**Crystals that contain hafnium compared by density of states near the Fermi level, density and mean nearest-neighbour distance**

The table lists the density of states near the Fermi level, density and mean nearest-neighbour distance of 9 crystals that contain hafnium, calculated with PBE in VASP.

| crystal | DOS within 0.2 eV of the Fermi level (states/eV per atom) | density (g/cm³) | mean nearest-neighbour distance (Å) |
|---|---|---|---|
| ZrHfSi4 (Amm2) | 0.2 | 6.4 | 2.578 |
| HfCu2GeO4 (P-3m1) | 0.3 | 6.6 | 1.922 |
| HfTi3MoN5 (R3m) | 0.5 | 8.0 | 2.148 |
| Hf2CoRu2Si4 (Imm2) | 0.4 | 8.5 | 2.439 |
| HfW2Si6 (C2/m) | 0.2 | 9.1 | 2.640 |
| Hf4AlCdC2 (P-6m2) | 0.5 | 10.6 | 2.473 |
| Hf4AlGeC2 (P-6m2) | 0.4 | 10.6 | 2.438 |
| ZrHf4C4O (R3m) | 0.3 | 11.5 | 2.283 |
| ZrHf4CN4 (R3m) | 0.3 | 12.1 | 2.266 |

No clear link between density of states near the Fermi level and density appears in these data.